Calculated lattice parameter c and Poisson's ratio of crystals of space group Imma that contain sulfur

For 10 crystals of space group Imma that contain sulfur, the lattice parameter c and Poisson's ratio were calculated with MACE-MPA-0, using MACE, and the results are collected in the following table.

| crystal | c (Å) | Poisson's ratio |
|---|---|---|
| ZrSnS4 | 10.712 | 0.2591 |
| ScInFeS4 | 10.680 | 0.3523 |
| HfSnS4 | 10.678 | 0.2645 |
| MgZnGeS4 | 10.569 | 0.3685 |
| MgZnSiS4 | 10.492 | 0.3428 |
| TiCrAgS4 | 10.277 | 0.3601 |
| SnSO | 9.337 | 0.2719 |
| CsAlSO | 8.809 | 0.2550 |
| Sr3SiS | 7.702 | 0.3714 |
| Ca3GeS | 7.389 | 0.3206 |

In these data, knowledge of the Poisson's ratio gives little indication of the lattice parameter c. MgZnGeS4 and Sr3SiS have nearly the same Poisson's ratio, 0.3685 and 0.3714, yet clearly different values of lattice parameter c, 10.569 Å and 7.702 Å.